# Results for crystals that contain selenium: calculated densities

The table below lists the densities of 15 crystals that contain selenium, calculated with PBE in the unnamed code. Unlike the other columns, the mean atomic mass is not a result of the calculations but is obtained from the formula of each crystal. The volumes obtained with PBE are as a rule slightly larger than measured ones. The densities are correspondingly slightly too low.

\begin{tabular}{lrr}
\hline
crystal & density (g/cm³) & mean atomic mass (u) \\
\hline
WSe (zinc blende) & 9.5 & 131.4 \\
PdPtSe2 (P-3m1) & 10.0 & 114.9 \\
Cd3HgSe4 (I-42m) & 5.9 & 106.7 \\
CsSe (Fd-3m) & 4.6 & 105.9 \\
GaBiSe3 (I4/mcm) & 6.9 & 103.1 \\
HfTeSe5 (P-6m2) & 6.5 & 100.1 \\
CdSe (Pmmm) & 5.2 & 95.7 \\
SnSe2 (P4\_2/mnm) & 5.3 & 92.2 \\
ZnCd2Se3 (P6\_3mc) & 5.3 & 87.9 \\
Ge2Se3 (P-3m1) & 5.4 & 76.4 \\
Zn2Se3 (R-3m) & 6.0 & 73.5 \\
Ga2Se (antifluorite) & 4.4 & 72.8 \\
Sc5SbSe2 (Cmcm) & 5.1 & 63.1 \\
KScSe2 (Pmmn) & 3.8 & 60.5 \\
CaSe (P6\_3/mmc) & 3.1 & 59.5 \\
\hline
\end{tabular}

For most pairs of crystals in the table, the one with the higher mean atomic mass also has the higher density. One departure from the trend concerns CsSe and Zn2Se3. With 105.9 u against 73.5 u, CsSe has the higher mean atomic mass, but its density (4.6 g/cm³) is lower than that of Zn2Se3 (6.0 g/cm³). The lower density of CsSe despite its heavier atoms is explained by the room they occupy: the volume per atom is 38.1 Å³, compared with 20.3 Å³ for Zn2Se3. Of all entries, PdPtSe2 has the highest density and CaSe the lowest density, at 10.0 g/cm³ and 3.1 g/cm³ respectively.